This table collects calculated degrees of spin polarisation near the Fermi level for 7 crystals that contain boron, obtained with r2SCAN in GPAW. Unlike the other columns, the mean atomic mass is not calculated but taken from the formula.

| crystal | mean atomic mass (u) | degree of spin polarisation (%) |
|---|---|---|
| Fe3CoB4 (Pm) | 33.71 | 24.8 |
| Fe2MoB4 (Immm) | 35.84 | 25.2 |
| AlInFe4B4 (Cmmm) | 40.84 | 33.1 |
| FePtB (Fmmm) | 87.25 | 43.9 |
| Mn4AlInB4 (Cmmm) | 40.48 | 53.4 |
| FeCoB (Fmmm) | 41.86 | 58.1 |
| CeIr3B (Pm-3m) | 145.52 | 75.3 |

A higher degree of spin polarisation near the Fermi level mostly goes with a higher mean atomic mass in this table. Mn4AlInB4 and AlInFe4B4 are one exception to this tendency: Mn4AlInB4 has the higher degree of spin polarisation near the Fermi level (53.4 % against 33.1 %), yet its mean atomic mass is lower (40.48 u against 40.84 u).